Here you'll find 13 single layers. For each, the band gap and electron affinity were calculated with PBE+D2 in Quantum ESPRESSO 7.5. All geometries were relaxed with PBE+D3(BJ) first, and the values here were calculated on those.

| crystal | band gap (eV) | electron affinity (eV) |
|---|---|---|
| MgBr2 | 4.847 | 2.48 |
| As2S3 | 2.154 | 3.46 |
| MoSe2 | 1.557 | 3.74 |
| InTe | 1.597 | 3.88 |
| GaGeTe | 0.944 | 4.06 |
| MoS2 | 1.783 | 4.13 |
| Sb2Se3 | 0.814 | 4.35 |
| ZrBrN | 1.853 | 4.56 |
| NbIBrO | 0.799 | 4.74 |
| Sc2Te3 | 0.392 | 4.76 |
| ZrNCl | 1.918 | 4.76 |
| SnS2 | 1.570 | 5.19 |
| Nb2O5 | 2.966 | 6.32 |

At 6.32 eV, the electron affinity of Nb2O5 is the largest electron affinity here. The smallest electron affinity is that of MgBr2, at 2.48 eV. In this table, the electron affinity and the band gap don't seem to be related in any clear way.